Listed here are 9 crystals that contain cadmium together with their densities of states near the Fermi level, which were obtained from LAK calculations in VASP. The geometries used here come from an earlier relaxation with r2SCAN. Unlike the other columns, the mean atomic mass comes from the formula alone, not from the calculations.

```
crystal,mean atomic mass (u),DOS within 0.2 eV of the Fermi level (states/eV per atom)
CdAu2SnTe4 (I-42m),141.93,0.0
Mg2Cd2TeS3 (Pmmm),62.15,0.0
Cd4PbSe2S3 (I4mm),91.10,0.1
Cd2AsI (P-6m2),106.66,0.2
Cd2TeS (R-3m),96.12,0.2
Li2InCd (F-43m),60.28,0.2
Cd4Te3Se (P4/mmm),113.93,0.3
Cd2Cu2N (P4/mmm),73.18,0.4
ScCd2 (cubic Laves),89.93,0.9
```

No clear relation between the density of states near the Fermi level and the mean atomic mass is apparent in this table. On average, crystals that contain tellurium (4 of them) show a density of states near the Fermi level of 0.1 states/eV per atom, and the others one of 0.4 states/eV per atom.